The table below lists the mean nearest-neighbour distance, formation energy, density and effective hole mass of 7 crystals that contain gold, as calculated with PBE in VASP.

| crystal | structure | mean nearest-neighbour distance (Å) | formation energy (eV/atom) | density (g/cm³) | hole mass (mₑ) |
|---|---|---|---|---|---|
| RbAu3O2 | P-3m1 | 2.341 | -0.4171 | 7.3 | 0.64 |
| NaAu3S2 | C2/m | 2.428 | -0.2510 | 7.6 | 1.87 |
| RbKAu6S4 | Cm | 2.498 | -0.3331 | 6.8 | 1.47 |
| AlAuAsI | R3m | 2.508 | -0.2651 | 6.2 | 0.24 |
| ScAuSeS | R3m | 2.657 | -0.8676 | 7.1 | 0.24 |
| Cs2Au2I3Cl3 | Fmm2 | 2.780 | -0.9718 | 4.8 | 0.19 |
| CsRbAu2Se2 | Amm2 | 2.831 | -0.7761 | 5.7 | 0.86 |

The formation energy ranges from -0.9718 eV/atom for Cs2Au2I3Cl3 to -0.2510 eV/atom for NaAu3S2. By and large, formation energy and effective hole mass rise together in this table, with a higher formation energy usually meaning a larger effective hole mass. The tendency has exceptions. One is AlAuAsI, which has a higher formation energy than CsRbAu2Se2 (-0.2651 eV/atom against -0.7761 eV/atom) but an effective hole mass of 0.24 mₑ, smaller than the 0.86 mₑ of CsRbAu2Se2.